# Calculated ionisation energy and surface energy for films with (11-20) faces that contain sulfur

The table lists the ionisation energy and surface energy of 9 films with (11-20) faces that contain sulfur, calculated with PBEsol in Quantum ESPRESSO.

| crystal | crystal structure | film | ionisation energy (eV) | surface energy (J/m²) |
|---|---|---|---|---|
| CdHgTeS(11-20) | R3m | 6.6 Å | 5.311 | 0.238 |
| Zn2TeS(11-20) | P3m1 | 6.1 Å | 5.633 | 0.278 |
| Zn3SeS2(11-20) | R3m | 3.9 Å | 6.133 | 0.366 |
| BeCdSeS(11-20) | R3m | 7.7 Å | 6.055 | 0.368 |
| GeSnSeS(11-20) | R3m | 6.0 Å | 4.442 | 0.422 |
| GeS(11-20) | R3m | 5.6 Å | 4.728 | 0.425 |
| CdPb3S4(11-20) | R-3m | 10.2 Å | 4.678 | 0.448 |
| RbLaS2(11-20) | R-3m | 8.5 Å | 4.352 | 0.631 |
| BaCa2S3(11-20) | P-3m1 | 4.1 Å | 4.696 | 0.663 |

Crystals with a higher ionisation energy mostly have a lower surface energy. Zn3SeS2(11-20) goes against this: its ionisation energy is higher than that of CdHgTeS(11-20) (6.133 eV against 5.311 eV), yet its surface energy is higher (0.366 J/m² against 0.238 J/m²). BaCa2S3(11-20) also deviates. Its ionisation energy of 4.696 eV is higher than the 4.442 eV of GeSnSeS(11-20), but its surface energy of 0.663 J/m² is higher than the 0.422 J/m² of GeSnSeS(11-20). The highest ionisation energy belongs to Zn3SeS2(11-20) at 6.133 eV, the lowest ionisation energy to RbLaS2(11-20) at 4.352 eV.